## A table of mean nearest-neighbour distance and shear modulus for crystals that contain oxygen

The mean nearest-neighbour distance and shear modulus of 11 crystals that contain oxygen fill the table below. None of these numbers is measured. VASP 6.6.1 computes them all with PBEsol.

```
crystal	structure	mean nearest-neighbour distance (Å)	shear modulus (GPa)
WO3	P6/mmm	1.906	116
VO2	P4_2/mnm	1.907	119
ScAlO3	R3c	1.913	103
AlInO3	R-3	1.939	91
MgO	P4_2/mnm	1.954	37
LiBiO3	R3c	2.027	67
PbTiO3	cubic perovskite	2.123	99
Ba2TiPbO6	Fm-3m	2.175	86
Sr2NbSnO6	P4/mmm	2.186	82
Cs2Pb2O3	R-3m	2.465	14
BaCa3Sb2O	I4mm	2.752	26
```

Sort the crystals by shear modulus, and their mean nearest-neighbour distances mostly run the other way. Compare Ba2TiPbO6 with MgO. The shear modulus is higher for Ba2TiPbO6, 86 GPa against 37 GPa, and still the mean nearest-neighbour distance of Ba2TiPbO6 is larger: 2.175 Å against 1.954 Å. No crystal here has a shear modulus above that of VO2, 119 GPa, and none falls below that of Cs2Pb2O3, 14 GPa.